The shear modulus, volume per atom and bulk modulus in the following table were computed in UPET with PET-MAD-S 1.6, for 6 crystals that contain gallium. The mean atomic mass is given by the formula alone, so it is not a calculated result.

| crystal | shear modulus (GPa) | volume per atom (Å³) | mean atomic mass (u) | bulk modulus (GPa) |
|---|---|---|---|---|
| AlGa2Cd3Sb3Te3 (Cm) | 20.5 | 32.03 | 104 | 41.98 |
| Ga6SbPSe4 (C2/m) | 26.9 | 20.24 | 74 | 58.28 |
| AlGaIn2P4 (Pm) | 38.6 | 22.91 | 56 | 72.07 |
| Al2Ga3InAs4P2 (P1) | 39.7 | 22.85 | 62 | 67.46 |
| Ga5P4N (Imm2) | 58.1 | 18.17 | 49 | 91.32 |
| NbVGa6 (C2/m) | 76.0 | 15.03 | 70 | 115.64 |

Crystals with a higher shear modulus mostly have a smaller volume per atom. This does not hold for AlGaIn2P4 and Ga6SbPSe4. Although AlGaIn2P4 has a higher shear modulus, 38.6 GPa against 26.9 GPa, its volume per atom of 22.91 Å³ is larger than the 20.24 Å³ of Ga6SbPSe4.